The table lists the maximum atomic spin moment and formation energy of 9 crystals of space group P4/mmm. All values were calculated with WC in GPAW.

```
crystal     max. spin moment of an atom (μB)  formation energy (eV/atom)
CoAg                                   1.730                      0.4664
NiAg                                   0.289                      0.2796
FeNiAu2                                2.845                      0.1309
CrFe3                                  2.433                      0.0564
FeNiPt2                                2.822                     -0.1462
NbCo2Ni                                0.395                     -0.2580
Mn2AlCo4Ge                             2.724                     -0.3163
NbCo2Pt                                0.459                     -0.3962
CaNiO2                                 0.326                     -1.9029
```

Of all crystals here, FeNiAu2 has the largest maximum atomic spin moment, with 2.845 μB. At the other end is NiAg, with 0.289 μB. We find no clear link between the maximum atomic spin moment and the formation energy here. A mean maximum atomic spin moment of 2.700 μB holds for the 3 crystals that contain iron. The other crystals have a mean maximum atomic spin moment of 0.987 μB.